The bulk modulus, mean nearest-neighbour distance and shear modulus of some crystals that contain germanium

We calculated the bulk modulus, mean nearest-neighbour distance and shear modulus of 13 crystals that contain germanium with PBEsol. The calculations were run in GPAW 26.7.0. The results are in the table. We did not calculate the mean atomic mass. It comes directly from the formula of each crystal.

| crystal | structure | bulk modulus (GPa) | mean nearest-neighbour distance (Å) | shear modulus (GPa) | mean atomic mass (u) |
|---|---|---|---|---|---|
| SiGe2C5 | I-42m | 239.61 | 1.73 | 193.57 | 29.2 |
| SiGe2SnO8 | Imm2 | 236.14 | 1.85 | 123.98 | 35.0 |
| Ge3C | P-6m2 | 89.37 | 2.11 | 40.40 | 57.5 |
| BaGeO3 | cubic perovskite | 163.76 | 2.12 | 121.32 | 51.6 |
| Si7Ge | P-43m | 90.74 | 2.36 | 59.70 | 33.7 |
| SiGe | R3 | 81.93 | 2.39 | 55.53 | 50.4 |
| Ru2SiGe | P2_1 | 212.96 | 2.42 | 99.53 | 75.7 |
| Ni3Ge | Cu3Au type | 220.87 | 2.49 | 99.02 | 62.2 |
| GeSnSeS | Pmc2_1 | 39.30 | 2.51 | 24.95 | 75.6 |
| SiGe2Pb | Pmm2 | 56.75 | 2.52 | 32.01 | 95.1 |
| TaRuGe | P-6m2 | 239.54 | 2.59 | 94.35 | 118.2 |
| W2Si3Ge | Cmmm | 222.91 | 2.62 | 186.34 | 87.4 |
| Ge3Te2Se | I4/mmm | 59.60 | 2.84 | 45.66 | 92.0 |

Crystals with a higher shear modulus mostly have a higher bulk modulus as well. This is a trend, not a strict rule. BaGeO3 and TaRuGe go against this trend. The shear modulus of BaGeO3 is higher (121.32 GPa against 94.35 GPa). But its bulk modulus is lower (163.76 GPa against 239.54 GPa).